## Band gap and mean nearest-neighbour distance of sheets that contain arsenic

The unnamed code was used with PBE for all entries. The table holds band gap and mean nearest-neighbour distance. It covers 12 sheets that contain arsenic.

| crystal | band gap (eV) | mean nearest-neighbour distance (Å) |
|---|---|---|
| As2Se3 | 0.68 | 2.518 |
| Bi2As4Te7Se2 | 0.63 | 2.835 |
| BiAs3Te4Se2 | 0.58 | 2.833 |
| As2Te3 | 0.58 | 2.732 |
| BiAsTe2Se | 0.55 | 2.838 |
| Bi2As2Te2SeS3 | 0.47 | 2.669 |
| Bi2Sb3AsTe7Se2 | 0.45 | 2.951 |
| Bi2Sb2As2Te7Se2 | 0.39 | 2.907 |
| Sb2As2Te5S | 0.31 | 2.817 |
| FeAsTe3 | 0.00 | 2.562 |
| Fe2AsPTe6 | 0.00 | 2.509 |
| TaAsBr | 0.00 | 2.623 |

7 of the crystals contain selenium. Their mean band gap is 0.54 eV. For the others it is 0.18 eV. Compare the band gap with the mean nearest-neighbour distance. No clear pattern appears.